Computed distance to the site's neighbours, change in volume per atom and maximum gap near the Fermi level for point defects in crystals that contain calcium

Listed below are 9 point defects in crystals that contain calcium together with their distance to the site's neighbours, change in volume per atom and maximum gap near the Fermi level, as calculated with HSE06 using the unnamed plane-wave code.

```
crystal	crystal structure	defect	mean distance to neighbours (Å)	change in volume (%)	max. gap near the Fermi level (eV)
CaSiO3	cubic perovskite	H-doped, cell of 40 atoms	1.84	1.33	4.030
CaV2O6	C2/m	S-doped, cell of 54 atoms	2.04	0.06	3.369
CaTiGeO5	C2/c	S-doped, cell of 32 atoms	2.11	4.52	4.218
Ca2SiO4	I4/mmm	S-doped, cell of 35 atoms	2.17	6.15	5.318
CaF2	fluorite	Mn-doped, cell of 24 atoms	2.30	-1.91	6.981
Ca2Nb2O7	Fd-3m	Na-doped, cell of 44 atoms	2.35	0.07	2.173
CaGe2O5	P-1	10% Se	2.38	8.67	3.257
CaHf2PbO6	Imm2	Sr-doped, cell of 40 atoms	2.56	0.76	4.521
CaWO4	I4_1/a	12.5% Ba	2.65	3.59	5.881
```

The largest maximum gap near the Fermi level in the table belongs to Mn-doped CaF2 (6.981 eV), the smallest to Na-doped Ca2Nb2O7 (2.173 eV). No clear trend connects the distance to the site's neighbours with the maximum gap near the Fermi level among these crystals.